### Results for crystals of two elements: Fermi velocity, density and volume per atom

Calculated quantities: Fermi velocity, density and volume per atom. Set: 8 crystals of two elements. Method: MS2. Program: GPAW.

```
crystal     structure  mean Fermi velocity (×10⁵ m/s)  density (g/cm³)  volume per atom (Å³)
LiO       zinc blende                           1.622              1.8                10.827
SiSn            P-3m1                           4.731              4.6                26.348
MoN           WC type                           6.453              9.1                 9.995
HfAl             Cmcm                           5.030              9.2                18.554
InBi           P4/nmm                           6.841              9.2                29.077
Rh2Sb    antifluorite                           7.544             10.2                17.788
TaS           WC type                           6.555             11.6                15.200
WMo2           I4/mmm                           7.056             13.4                15.528
```

Of all entries, Rh2Sb has the highest Fermi velocity, 7.544 ×10⁵ m/s, and LiO the lowest, 1.622 ×10⁵ m/s. On the whole, Fermi velocity follows density. Entries with a higher density mostly show a higher Fermi velocity. Compare HfAl (density 9.2 g/cm³, Fermi velocity 5.030 ×10⁵ m/s) with MoN (density 9.1 g/cm³, Fermi velocity 6.453 ×10⁵ m/s). Here the crystal with the higher density has the lower Fermi velocity.